# Results for crystals that contain silver: formation energy and volume per atom

Below are 14 crystals that contain silver with their formation energy and volume per atom, each calculated with PET-OMat-S using UPET.

| crystal | formation energy (eV/atom) | volume per atom (Å³) |
|---|---|---|
| FeAg2SnS4 (Fmm2) | -0.2536 | 23.12 |
| TmInAg2 (Heusler) | -0.3504 | 20.85 |
| Ag2Ru (antifluorite) | 1.0577 | 20.19 |
| NbAlAgRu (I-4m2) | -0.0062 | 16.10 |
| InAgSeS (P3m1) | -0.3401 | 21.64 |
| AlAgSe2 (Pmn2_1) | -0.5291 | 25.70 |
| Co7Ag2Sn3 (P3m1) | 0.1701 | 14.65 |
| GaCu2Ag4Sn (Amm2) | 0.0379 | 16.91 |
| ScAgC2 (P4/nmm) | 0.1610 | 12.88 |
| AgAu4Sn (P-6m2) | -0.0378 | 19.22 |
| Ni3Ag2P (R-3m) | -0.1119 | 13.12 |
| Cd4CuAg7 (P-3m1) | 0.0363 | 19.44 |
| Co2NiAg (P4mm) | 0.1927 | 12.57 |
| TaAgP2 (R-3m) | -0.1569 | 17.27 |

- Crystals with a higher formation energy tend to have a smaller volume per atom, though not in every case.
- Against the trend, the volume per atom of Ag2Ru is larger than that of Ni3Ag2P, 20.19 Å³ against 13.12 Å³, although its formation energy is higher, 1.0577 eV/atom against -0.1119 eV/atom.
- The volume per atom ranges from 12.57 Å³ for Co2NiAg to 25.70 Å³ for AlAgSe2.